## Change in volume per atom, substitution energy and distance to the site's neighbours of nitrogen-doped crystals, as calculated

Let's start with the table. It holds the change in volume per atom, substitution energy and distance to the site's neighbours of 11 nitrogen-doped crystals, all computed with PBEsol in the unnamed code.

| crystal | crystal structure | defect | change in volume (%) | substitution energy (eV) | mean distance to neighbours (Å) |
|---|---|---|---|---|---|
| Al3GaO6 | Cm | N-doped, cell of 30 atoms | 0.892 | 5.04 | 1.9067 |
| ZrTiPb2O6 | P4mm | N-doped, cell of 30 atoms | 0.712 | 5.21 | 2.0812 |
| YPO4 | I4_1/amd | N-doped, cell of 36 atoms | 0.629 | 5.29 | 1.6216 |
| SrTiO3 | I4/mcm | N-doped, cell of 40 atoms | 0.559 | 5.31 | 1.9412 |
| RuO2 | P4_2/mnm | N-doped, cell of 24 atoms | 0.369 | 2.32 | 1.8824 |
| In2O3 | Ia-3 | N-doped, cell of 40 atoms | 0.362 | 4.91 | 2.2130 |
| LaSc2RuO6 | R3 | N-doped, cell of 40 atoms | 0.134 | 3.25 | 2.0626 |
| Hf2TiC3 | I4/mmm | N-doped, cell of 30 atoms | −0.355 | −2.33 | 2.2630 |
| NbSi4C5 | Imm2 | N-doped, cell of 50 atoms | −0.478 | −1.31 | 1.9170 |
| Zr5Sn2C3 | R-3m | N-doped, cell of 30 atoms | −0.605 | −1.80 | 2.3015 |
| Hf8C5 | R-3m | N-doped, cell of 26 atoms | −0.781 | −2.16 | 2.2811 |

Of all the crystals here, N-doped Al3GaO6 has the largest change in volume per atom, at 0.892 %, and N-doped Hf8C5 has the smallest, at −0.781 %. If you sort by substitution energy, the change in volume per atom tends to climb along with it. It is a tendency, not a strict rule. N-doped SrTiO3 and N-doped Al3GaO6 go against the trend. N-doped SrTiO3 has the higher substitution energy of the two (5.31 eV versus 5.04 eV), but its change in volume per atom of 0.559 % is smaller than the 0.892 % we get for N-doped Al3GaO6. Averaged over the 7 crystals that contain oxygen, the change in volume per atom is 0.522 %. Over the remaining crystals it is −0.555 %.

These defect energies are for neutral defects, with atoms exchanged with the pure elements.